The volume per atom, density and minimum direct gap of crystals of space group Fm-3m

I used VASP with PBE to calculate the volume per atom, density and minimum direct gap for 10 crystals of space group Fm-3m. The table gives the values I obtained.

```
crystal    volume per atom (Å³)  density (g/cm³)  minimum direct gap (eV)
MgGe2TeO6                  12.1              5.4                      2.0
Sr2ZnMoO6                  12.9              5.6                      2.3
Li3P                       13.0              1.6                      3.3
KNaZn2F6                   13.7              3.7                      3.4
K2TaBiO6                   14.0              6.7                      0.3
K2NaAlF6                   14.1              2.9                      6.8
Ba2TaPO6                   14.1              6.9                      1.9
K2NaYF6                    17.5              2.9                      6.3
Cs2NaInF6                  18.6              4.6                      5.3
YTl2AuCl6                  30.6              4.9                      2.5
```

I found the largest minimum direct gap for K2NaAlF6, at 6.8 eV, while the smallest belongs to K2TaBiO6, at 0.3 eV. There is a rough trend in the table. The crystals with a larger minimum direct gap usually have a lower density. I noticed at least one case that does not fit. With 5.3 eV, the minimum direct gap of Cs2NaInF6 is larger than the 3.3 eV of Li3P, but the density of Cs2NaInF6 is higher, at 4.6 g/cm³ against 1.6 g/cm³. If I only take the 4 crystals that contain sodium, the mean minimum direct gap is 5.5 eV. The other crystals give a mean of 2.0 eV.

With PBE, calculated volumes tend to be slightly too large, so the densities come out slightly too low.